**Minimum direct gaps across crystals of three elements**

Let's look at 16 crystals of three elements. We use VASP 6.6.1 with G0W0@PBE to calculate their minimum direct gaps, and the table sums them up. We take the crystal structures as relaxed beforehand with PBEsol, and compute everything here on top of them. We work out the mean atomic mass from the formula, so it isn't a result of the calculations.

| crystal | structure | minimum direct gap (eV) | mean atomic mass (u) |
|---|---|---|---|
| LiAlTe2 | R3m | 1.6 | 72.28 |
| Sr2ZnN2 | I4/mmm | 1.7 | 53.73 |
| Tl2SnCl6 | Fm-3m | 4.3 | 82.24 |
| CsLiSe | P4/nmm | 3.9 | 72.94 |
| HfTi3O8 | C2/m | 3.3 | 37.51 |
| CuBiO2 | P2_1/m | 1.5 | 76.13 |
| AlB3N4 | Pm | 4.8 | 14.43 |
| CsRbBr2 | P-3m1 | 6.8 | 94.55 |
| CaHfO3 | cubic perovskite | 5.6 | 53.31 |
| SnNF | half-Heusler | 0.8 | 50.57 |
| ScBN2 | P3m1 | 3.0 | 20.95 |
| AlCuO2 | R-3m | 3.5 | 30.63 |
| B3BiAs2 | P3m1 | 1.4 | 65.21 |
| ScAlO3 | Cm | 6.7 | 23.99 |
| BAsO4 | I-4 | 7.6 | 24.95 |
| GaInO3 | R3c | 3.2 | 46.51 |

If we plot mean atomic mass against minimum direct gap for these crystals, we get no clear pattern. If we scan the minimum direct gap column, BAsO4 comes out on top and SnNF ends up at the bottom. The minimum direct gap doesn't separate CsRbBr2 from ScAlO3 (6.8 eV against 6.7 eV), but the mean atomic mass does: 94.55 u against 23.99 u.